## Results for crystals of space group I-4m2, effective electron mass, band gap and effective hole mass

Below are the effective electron mass, band gap and effective hole mass for 9 crystals of space group I-4m2, calculated with LDA as implemented in GPAW. The geometries used here come from an earlier relaxation with PBE. Unlike the other columns, the mean atomic mass is simply worked out from the formula.

```
crystal,electron mass (mₑ),band gap (eV),hole mass (mₑ),mean atomic mass (u)
Hf2SiSnO8,0.549,3.23,3.46,52.65
HfSi2SnO8,0.418,2.48,2.29,40.11
HfSi2GeO8,0.360,1.17,2.00,36.27
Mg3Te2S,0.195,1.84,0.44,60.03
MgCd2Se2S,0.109,1.01,0.27,73.19
BeCd2Se2S,0.115,0.95,0.25,70.64
Al2GaAs2P,0.103,1.17,0.19,50.75
ZnCd2Se2S,0.057,0.50,0.15,80.03
Al2GaSbAs2,0.047,0.58,0.11,65.88
```

The band gap is largest for Hf2SiSnO8, at 3.23 eV, and smallest for ZnCd2Se2S, at 0.50 eV. On the whole, a larger effective hole mass goes along with a larger band gap in this set. The trend breaks for MgCd2Se2S relative to Al2GaAs2P, where a larger effective hole mass (0.27 mₑ rather than 0.19 mₑ) comes with a band gap that is smaller, namely 1.01 eV rather than 1.17 eV. The mean band gap is 2.29 eV over the 3 crystals that contain oxygen and 1.01 eV over the others.